Computed elastic constant C33, lattice parameter a and Debye temperature for crystals of space group P3m1 that contain antimony

The table lists 9 crystals of space group P3m1 that contain antimony with their elastic constant C33, lattice parameter a and Debye temperature. All values were calculated with MACE-MPA-0+D3(BJ) in MACE.

| crystal | C33 (GPa) | a (Å) | elastic Debye temperature (K) |
|---|---|---|---|
| AlGaInSb3 | 96.8 | 4.43 | 218.7 |
| Al6SbAs5 | 145.7 | 4.05 | 339.9 |
| In4SbAs2P | 106.1 | 4.36 | 209.5 |
| GaInSb2 | 94.7 | 4.48 | 205.5 |
| Ga4SbAs2P | 154.7 | 4.04 | 295.3 |
| Al4SbAs2P | 161.7 | 4.02 | 352.7 |
| GaAlSb2 | 109.7 | 4.34 | 249.6 |
| In6SbAs5 | 91.7 | 4.38 | 197.7 |
| GaBSbP | 155.4 | 3.75 | 350.1 |

Of all crystals in the table, GaInSb2 has the largest lattice parameter a and GaBSbP the smallest. In general, a larger lattice parameter a goes with a lower elastic constant C33. Compare AlGaInSb3 with In6SbAs5. The lattice parameter a is 4.43 Å for AlGaInSb3 and 4.38 Å for In6SbAs5. The elastic constant C33 is 96.8 GPa for AlGaInSb3 and 91.7 GPa for In6SbAs5, so it is higher for the crystal with the larger lattice parameter a. Only one element differs along Al4SbAs2P 4.02 Å, Ga4SbAs2P 4.04 Å, In4SbAs2P 4.36 Å, each time one row further down the group. Each step raises the lattice parameter a. The mean lattice parameter a is 4.41 Å for the 4 crystals that contain indium, and 4.04 Å for the others.